## Calculated minimum optical phonon frequency and lattice parameter a of crystals with the half-Heusler structure

Listed are 9 crystals with the half-Heusler structure together with their minimum optical phonon frequency and lattice parameter a. The values were calculated in UPET with PET-OMat-S+D3(BJ).

| crystal | min. optical phonon at Γ (cm⁻¹) | a (Å) |
|---|---|---|
| LiAlC | 538.2 | 4.8546 |
| LiGaC | 447.5 | 4.9197 |
| LiInC | 377.0 | 5.3599 |
| LiTlC | 327.6 | 5.5124 |
| TiNiSn | 230.2 | 5.8714 |
| TiCoBi | 214.6 | 5.9566 |
| ZrNiSn | 202.7 | 6.0678 |
| HfNiSn | 175.6 | 6.0437 |
| YNiBi | 154.0 | 6.4010 |

The lattice parameter a ranges from 4.8546 Å for LiAlC to 6.4010 Å for YNiBi. The minimum optical phonon frequency and the lattice parameter a tend to move in opposite directions: where the minimum optical phonon frequency is higher, the lattice parameter a is mostly smaller. ZrNiSn and HfNiSn illustrate that the relation is not strict: ZrNiSn has the higher minimum optical phonon frequency of the two (202.7 cm⁻¹ against 175.6 cm⁻¹), yet the larger lattice parameter a (6.0678 Å against 6.0437 Å). The lattice parameter a increases monotonically through the series LiAlC 4.8546 Å, LiGaC 4.9197 Å, LiInC 5.3599 Å, LiTlC 5.5124 Å, in which one element descends its group.